**Mean nearest-neighbour distance and elastic constant C11 for a set of crystals of space group P-4m2**

Below are 13 crystals of space group P-4m2. Their mean nearest-neighbour distance and elastic constant C11 come from PBE calculations run in the unnamed code. The mean atomic mass is not a calculated result. It follows directly from the formula.

```
crystal      mean nearest-neighbour distance (Å)  mean atomic mass (u)  C11 (GPa)
Al2AsP                                    2.4247                    40      141.1
ZnCuO2                                    1.9847                    40      179.7
Sc2Ni3Ru3C2                               2.1373                    59      356.5
MnHgS2                                    2.4677                    80       83.1
GeSn2C                                    2.3846                    81      112.3
Al6BiSb5                                  2.7054                    82       89.9
TiAl2GaSb4                                2.7024                    82       76.1
AlGa3Sb4                                  2.6907                    90       86.4
CdHgS2                                    2.5739                    94       80.1
Al2GaTlSb4                                2.7303                   102       77.3
Ga6BiSb5                                  2.7026                   103       83.0
CdHgTeS                                   2.6769                   118       66.4
In6BiSb5                                  2.8839                   126       63.3
```

In most cases a crystal whose mean atomic mass is higher than another's has an elastic constant C11 that is lower. One case against the tendency: Ga6BiSb5 has a mean atomic mass of 103 u and TiAl2GaSb4 one of 82 u, but the elastic constant C11 of Ga6BiSb5 (83.0 GPa) is higher than that of TiAl2GaSb4 (76.1 GPa). For Al6BiSb5 89.9 GPa, Ga6BiSb5 83.0 GPa, In6BiSb5 63.3 GPa, where one element moves down its group, the elastic constant C11 goes down at each step. The elastic constant C11 is highest for Sc2Ni3Ru3C2 (356.5 GPa) and lowest for In6BiSb5 (63.3 GPa). Calculations of this kind do not show whether all of these crystals can be made. Some of them exist only on paper.